For 10 crystals of space group P3m1, elastic constant C44, Poisson's ratio and elastic constant C11 were calculated with SevenNet-l3i5+D3(BJ), using SevenNet 0.13.0. The results are collected below.

<table>
<tr><th>crystal</th><th>C44 (GPa)</th><th>Poisson's ratio</th><th>C11 (GPa)</th></tr>
<tr><td>YAlN2</td><td>24.8</td><td>0.37</td><td>203</td></tr>
<tr><td>Zn2PBr</td><td>5.3</td><td>0.35</td><td>84</td></tr>
<tr><td>LaAgTeO</td><td>6.0</td><td>0.42</td><td>72</td></tr>
<tr><td>Ga4TeSe3</td><td>6.0</td><td>0.32</td><td>63</td></tr>
<tr><td>AlIn2P3</td><td>29.3</td><td>0.27</td><td>109</td></tr>
<tr><td>Ca2I3Br</td><td>4.4</td><td>0.30</td><td>29</td></tr>
<tr><td>Mg3Cd3Se5S</td><td>12.6</td><td>0.37</td><td>71</td></tr>
<tr><td>Al4BiAs3</td><td>19.1</td><td>0.33</td><td>90</td></tr>
<tr><td>Be3Cd3Se5S</td><td>5.4</td><td>0.40</td><td>74</td></tr>
<tr><td>CdHgS2</td><td>10.6</td><td>0.40</td><td>75</td></tr>
</table>

- Across these crystals, the elastic constant C44 varies without a clear dependence on the Poisson's ratio.
- The Poisson's ratio ranges from 0.27 for AlIn2P3 to 0.42 for LaAgTeO.
- Averaged over the 3 crystals that contain cadmium, the Poisson's ratio is 0.39. For the remaining crystals it is 0.34.